Computed effective electron mass and band gap for crystals that contain scandium

Calculations with r2SCAN, performed in VASP 6.6.1, provide the effective electron mass and band gap of the 7 crystals that contain scandium shown below. For the relaxation of the structures, which was done first, PBEsol was used. The mean atomic mass is not a calculated result but follows directly from the chemical formula.

| crystal | structure | mean atomic mass (u) | electron mass (mₑ) | band gap (eV) |
|---|---|---|---|---|
| Sc2O3 | Ia-3 | 27.58 | 1.1 | 4.454 |
| ScBiO3 | R3c | 60.39 | 0.7 | 3.547 |
| BaSc2HfO6 | P4/mmm | 50.17 | 0.6 | 1.931 |
| ScBiSO2 | Cmcm | 63.60 | 0.6 | 1.859 |
| Sc2AlInN4 | P2/m | 35.97 | 0.5 | 1.841 |
| ScInCu2O4 | C2/m | 43.86 | 0.5 | 1.497 |
| ScBiN2 | C2/m | 70.49 | 0.4 | 0.530 |

Of the crystals listed, Sc2O3 has the largest band gap, at 4.454 eV, and ScBiN2 has the smallest, at 0.530 eV. Crystals with a larger effective electron mass generally have a larger band gap as well.